### Computed formation energy and mean nearest-neighbour distance of selected crystals of three elements

Table contents: formation energy and mean nearest-neighbour distance of 11 crystals of three elements, from LDA calculations performed with SIESTA 5.4.2.

```
crystal            formation energy (eV/atom)  mean nearest-neighbour distance (Å)
TiSiO4 (I4_1md)                         -3.35                               1.7805
Zr3TaN4 (R-3m)                          -2.23                               2.2265
HfNb7N8 (P2/m)                          -1.75                               2.1591
Ta3CN2 (P-6m2)                          -1.35                               2.1987
Al2AuPd (Heusler)                       -0.67                               2.6651
ReMo3Se8 (Pmm2)                         -0.58                               2.5144
Ta2MoSi6 (I4/mmm)                       -0.52                               2.6203
Pb2Bi2Se5 (P-3m1)                       -0.48                               2.9554
CsNa2As (Heusler)                       -0.42                               3.2641
ZnCdTe2 (Pmc2_1)                        -0.26                               2.6627
PtWTe4 (Cm)                              0.00                               2.6774
```

PtWTe4 has the highest formation energy in the table (0.00 eV/atom), and TiSiO4 has the lowest formation energy (-3.35 eV/atom). A larger mean nearest-neighbour distance is mostly accompanied by a higher formation energy. For Al2AuPd and Ta2MoSi6 the trend does not hold: Al2AuPd has the larger mean nearest-neighbour distance (2.6651 Å, 2.6203 Å for Ta2MoSi6), and its formation energy of -0.67 eV/atom is lower than the -0.52 eV/atom of Ta2MoSi6. For the subset of 3 crystals that contain nitrogen, the mean formation energy is -1.78 eV/atom. For the remaining crystals it is -0.79 eV/atom.